# Calculated values: electron affinity and band gap of sheets that contain oxygen

The table lists the calculated electron affinity and band gap of 14 sheets that contain oxygen, obtained with LDA in SIESTA.

<table>
<tr><th>crystal</th><th>form</th><th>electron affinity (eV)</th><th>band gap (eV)</th></tr>
<tr><td>CrBrO</td><td>single layer</td><td>4.6</td><td>0.31</td></tr>
<tr><td>MgO</td><td>single layer</td><td>1.7</td><td>3.31</td></tr>
<tr><td>AgBiCl2O</td><td>single layer</td><td>3.9</td><td>0.52</td></tr>
<tr><td>PbSeO3</td><td>single layer</td><td>2.5</td><td>3.50</td></tr>
<tr><td>LiIO4</td><td>single layer</td><td>6.5</td><td>2.03</td></tr>
<tr><td>PtO2</td><td>single layer</td><td>5.5</td><td>1.67</td></tr>
<tr><td>SnO2</td><td>single layer</td><td>6.0</td><td>2.67</td></tr>
<tr><td>HfSnO3</td><td>2 layers</td><td>2.7</td><td>2.29</td></tr>
<tr><td>ZnH2O2</td><td>single layer</td><td>1.2</td><td>2.70</td></tr>
<tr><td>CdH2O2</td><td>single layer</td><td>2.1</td><td>2.37</td></tr>
<tr><td>LiHO</td><td>2 layers</td><td>0.8</td><td>4.39</td></tr>
<tr><td>CaH2O2</td><td>single layer</td><td>0.7</td><td>4.22</td></tr>
<tr><td>SnPb2O3</td><td>2 layers</td><td>2.9</td><td>1.07</td></tr>
<tr><td>Bi2S2O</td><td>2 layers</td><td>4.7</td><td>0.61</td></tr>
</table>

Where the band gap is larger, the electron affinity is mostly smaller. One exception is SnO2, whose band gap (2.67 eV) is larger than that of SnPb2O3 (1.07 eV) while its electron affinity (6.0 eV) is larger than that of SnPb2O3 (2.9 eV).

Nearly equal band gap does not imply similar electron affinity: SnO2 and ZnH2O2 have 2.67 eV and 2.70 eV, but 6.0 eV and 1.2 eV. Of all entries, LiHO has the largest band gap and CrBrO the smallest band gap, with 4.39 eV and 0.31 eV. Crystals that contain hydrogen (4 in the table) average 3.42 eV in band gap, the others 1.80 eV.